Density and density of states near the Fermi level across crystals of space group R-3m that contain aluminium

We ran PBE calculations in CP2K on 8 crystals of space group R-3m that contain aluminium, and what you see in the table are the resulting density and density of states near the Fermi level. Unlike the other values, the mean atomic mass doesn't come from a calculation. The formula fixes it.

| crystal | density (g/cm³) | mean atomic mass (u) | DOS within 0.2 eV of the Fermi level (states/eV per atom) |
|---|---|---|---|
| ScAlP2 | 3.16 | 33.47 | 0.1 |
| ScAlAs2 | 4.66 | 55.45 | 0.2 |
| Hf5Al2C3 | 10.28 | 98.24 | 0.3 |
| Al2Cu3Ag3 | 7.85 | 71.03 | 0.3 |
| Al4As3 | 4.10 | 47.53 | 0.3 |
| AlAg | 6.61 | 67.43 | 0.4 |
| MgAl | 2.14 | 25.64 | 0.4 |
| Al4Ni2RhRu | 6.90 | 53.66 | 0.5 |

Among these crystals, Hf5Al2C3 has the highest density, 10.28 g/cm³, while MgAl has the lowest, 2.14 g/cm³. There's a tendency here. Where the density is higher, the mean atomic mass is usually higher as well. If you compare Al4Ni2RhRu with ScAlAs2, it goes against the trend. Al4Ni2RhRu has the higher density (6.90 g/cm³ against 4.66 g/cm³), and still its mean atomic mass (53.66 u) is lower than that of ScAlAs2 (55.45 u). Why is ScAlAs2 less dense than Al4Ni2RhRu when its atoms are heavier? Because each atom occupies 19.764 Å³, against 12.915 Å³ for Al4Ni2RhRu. Density is mass over volume, so the extra space more than makes up for the extra mass.

It helps to remember that PBE tends to give slightly larger volumes than measured, so the densities are slightly low.